**Distance to the site's neighbours and maximum atomic spin moment for a set of point defects in crystals that contain oxygen**

We report the distance to the site's neighbours and maximum atomic spin moment of 15 point defects in crystals that contain oxygen, calculated at the r2SCAN level with the unnamed plane-wave code.

```
crystal    crystal structure                      defect  mean distance to neighbours (Å)  max. spin moment of an atom (μB)
SrCuO2                P4/mmm  Fe-doped, cell of 32 atoms                           1.8874                             2.924
Ba3Nb2O8                R-3m  Hf-doped, cell of 26 atoms                           1.9352                             0.250
CaSnO3                   R-3  Ga-doped, cell of 40 atoms                           2.0285                             0.121
Zn2CdO3               Cmc2_1  Ni-doped, cell of 24 atoms                           1.9736                             1.606
ZrO2                  Pca2_1                      25% Cd                           2.3284                             0.566
CuMoO4                   P-1   F-doped, cell of 24 atoms                           2.0240                             0.612
Bi2SeO2               I4/mmm  Co-doped, cell of 25 atoms                           1.8381                             1.687
MgSiO3                  C2/c                    12.5% Sb                           1.9803                             0.220
BeO                 wurtzite   P-doped, cell of 72 atoms                           1.9715                             0.298
CaSO4                   Cmcm  Ag-doped, cell of 48 atoms                           2.4996                             0.487
VO2                 P4_2/mnm  Lu-doped, cell of 24 atoms                           2.1557                             0.939
SiO2                P4_12_12  Cd-doped, cell of 24 atoms                           2.1070                             0.493
CaV2O5                  Pmmn   S-doped, cell of 32 atoms                           2.0735                             0.943
MgV2O6                  Amm2   P-doped, cell of 36 atoms                           2.1455                             0.343
BaLa2PdO5             P4/mbm  In-doped, cell of 36 atoms                           2.0473                             0.674
```

The distance to the site's neighbours ranges from 1.8381 Å for Co-doped Bi2SeO2 to 2.4996 Å for Ag-doped CaSO4. The maximum atomic spin moment does not follow the distance to the site's neighbours in any obvious way here. The mean distance to the site's neighbours comes to 2.2005 Å across the 3 crystals that contain calcium, and to 2.0328 Å across the others.